## Calculated density and volume per atom of crystals that contain tantalum

For 11 crystals that contain tantalum, the density and volume per atom were calculated in SIESTA with PBE. The results are tabulated here. Mean atomic mass is taken from the formula, not from the calculations.

| crystal | density (g/cm³) | mean atomic mass (u) | volume per atom (Å³) |
|---|---|---|---|
| TaTl3Se4 (I-43m) | 6.943 | 138.7 | 33.18 |
| HfTa (P-3m1) | 14.615 | 179.7 | 20.42 |
| TaPb2BiO6 (Amm2) | 8.413 | 90.0 | 17.77 |
| TaW2Mo (Ama2) | 15.832 | 161.1 | 16.90 |
| Ti2TaNbAl8Ni4 (Fmm2) | 5.805 | 51.3 | 14.66 |
| Ta2WSi6 (C222) | 9.169 | 79.4 | 14.37 |
| TaNbO5 (Pm) | 5.936 | 50.6 | 14.14 |
| TaCo2Ag (P4/mmm) | 12.298 | 101.7 | 13.73 |
| Ca2TaRuO6 (P4/mmm) | 6.046 | 45.8 | 12.58 |
| TiTa2NbC4 (Cm) | 10.384 | 68.8 | 11.01 |
| TiTaO4 (P-4m2) | 7.708 | 48.8 | 10.51 |

A higher mean atomic mass mostly goes with a larger volume per atom in this table. TaCo2Ag runs against this: its mean atomic mass is higher than that of Ti2TaNbAl8Ni4 (101.7 u against 51.3 u), yet its volume per atom is smaller (13.73 Å³ against 14.66 Å³). Likewise, TiTa2NbC4 has a higher mean atomic mass than TaNbO5 (68.8 u, 50.6 u), and still its volume per atom of 11.01 Å³ is smaller than the 14.14 Å³ found for TaNbO5. Range of the volume per atom: from 10.51 Å³ for TiTaO4 to 33.18 Å³ for TaTl3Se4.